Using GPAW and r2SCAN, I worked out the formation energy and band gap of 16 crystals that contain sodium. The results are gathered in the table.

| crystal | structure | formation energy (eV/atom) | band gap (eV) |
|---|---|---|---|
| Na4HgP2 | R-3m | -0.47 | 1.3 |
| NaAgSe | P4/mmm | -0.66 | 0.4 |
| Na6ZnGe2 | C2/m | -0.15 | 0.0 |
| NaLaZrHfO6 | Cm | -3.49 | 4.5 |
| NaCu4SeS3 | P3m1 | -0.47 | 0.0 |
| Ba6Na2PN | P-3m1 | -0.44 | 0.0 |
| NaPt2S3 | R-3m | -0.75 | 1.2 |
| NaSbO3 | R-3 | -1.82 | 3.7 |
| CsNaPdI2Br4 | I-4m2 | -1.09 | 0.6 |
| Na3Au | Fm-3m | -0.18 | 0.0 |
| CsRbNaYCl6 | F-43m | -2.46 | 5.7 |
| Na3SbTe4 | Cmmm | -0.58 | 0.0 |
| NaAs3H2O9 | P-1 | -1.31 | 3.6 |
| Na2Se2S | Cmc2_1 | -0.77 | 1.0 |
| Na4Br3F | Pm-3m | -2.03 | 5.1 |
| KNa5Sb2 | P3m1 | -0.56 | 0.9 |

If I sort the table by formation energy, Na6ZnGe2 comes out on top at -0.15 eV/atom and NaLaZrHfO6 at the bottom at -3.49 eV/atom. The band gap and the formation energy largely move against each other: the larger the one, the lower the other, as a rule. The tendency does not hold for Na4HgP2 compared with CsNaPdI2Br4. Although the band gap of Na4HgP2 is larger (1.3 eV against 0.6 eV), its formation energy, -0.47 eV/atom, is higher than the -1.09 eV/atom of CsNaPdI2Br4.